### Crystals that contain tellurium: net spin moment per atom and minimum optical phonon frequency

For 6 crystals that contain tellurium, the table gives the net spin moment per atom and minimum optical phonon frequency. The calculations used PBE as implemented in GPAW 26.7.0.

```
crystal,net moment per atom (μB),min. optical phonon at Γ (cm⁻¹)
CrGeTe2 (P-3m1),1.0,68.6
MnCdTe2 (P-3m1),1.2,57.8
MnCdTe2 (Pmn2_1),1.2,30.0
MnZnTe2 (P-3m1),1.2,64.2
MnCrTe2 (P4/mmm),2.1,46.2
VTe2 (CdI2 type),0.3,97.7
```

In general, a higher minimum optical phonon frequency goes with a smaller net spin moment per atom, with some exceptions. An exception is MnCrTe2. Its minimum optical phonon frequency is higher than that of MnCdTe2 (Pmn2_1) (46.2 cm⁻¹ against 30.0 cm⁻¹), but its net spin moment per atom is larger: 2.1 μB against 1.2 μB. At 2.1 μB, the net spin moment per atom of MnCrTe2 is the largest in the set. The net spin moment per atom of VTe2 is the smallest, at 0.3 μB.